**Computed mean nearest-neighbour distance and density in crystals of two elements**

For 8 crystals of two elements I calculated the mean nearest-neighbour distance and density with r2SCAN, using GPAW. The results are in the table. Unlike the other columns, the mean atomic mass came from the formula alone.

```
crystal,structure,mean nearest-neighbour distance (Å),mean atomic mass (u),density (g/cm³)
Si3C,Cm,1.96,24,2.63
Be5Pt,F-43m,2.23,40,7.45
TiCo,WC type,2.50,53,6.65
CrGa4,Im-3m,2.42,66,6.27
WS3,P4/ncc,2.20,70,4.62
CuSe,rock salt,2.56,71,7.08
LiIn3,P6_3/mmc,3.16,88,6.33
NbW3,Cmmm,2.74,161,16.33
```

- LiIn3 had the largest mean nearest-neighbour distance in the table (3.16 Å), and Si3C had the smallest mean nearest-neighbour distance (1.96 Å).
- Crystals with a higher mean atomic mass mostly had a larger mean nearest-neighbour distance as well.
- One exception was WS3: its mean atomic mass was higher than that of TiCo (70 u against 53 u), yet its mean nearest-neighbour distance was smaller (2.20 Å against 2.50 Å).